### Density of states near the Fermi level and work function for a set of films that contain zirconium

We report here the density of states near the Fermi level and work function of 7 films that contain zirconium, each calculated with PBE in CP2K. For the geometries, we relied on an earlier relaxation with PBEsol.

```json
[
  {"crystal": "ZrTiSi2(010)", "crystal structure": "P2_1/m", "film": "5.5 Å", "DOS within 0.2 eV of the Fermi level (states/eV per atom)": 0.53, "work function (eV)": 4.01},
  {"crystal": "ZrHfC2(11-20)", "crystal structure": "R-3m", "film": "8.2 Å", "DOS within 0.2 eV of the Fermi level (states/eV per atom)": 0.40, "work function (eV)": 3.65},
  {"crystal": "ZrRuP(10-10)", "crystal structure": "P-62m", "film": "16.7 Å", "DOS within 0.2 eV of the Fermi level (states/eV per atom)": 0.65, "work function (eV)": 3.55},
  {"crystal": "ZrHfCN(010)", "crystal structure": "P2_1/m", "film": "9.7 Å", "DOS within 0.2 eV of the Fermi level (states/eV per atom)": 0.37, "work function (eV)": 3.23},
  {"crystal": "ZrPtSi2(010)", "crystal structure": "Pmc2_1", "film": "20.8 Å", "DOS within 0.2 eV of the Fermi level (states/eV per atom)": 0.60, "work function (eV)": 3.02},
  {"crystal": "ZrN(001)", "crystal structure": "rock salt", "film": "15.9 Å", "DOS within 0.2 eV of the Fermi level (states/eV per atom)": 0.32, "work function (eV)": 2.31},
  {"crystal": "BaZrPI(11-20)", "crystal structure": "R3m", "film": "8.1 Å", "DOS within 0.2 eV of the Fermi level (states/eV per atom)": 0.63, "work function (eV)": 2.22}
]
```

Among the crystals listed, the largest work function is found for ZrTiSi2(010), at 4.01 eV, while BaZrPI(11-20) has the smallest, at 2.22 eV. The work function and the density of states near the Fermi level do not appear to be related in any systematic way here.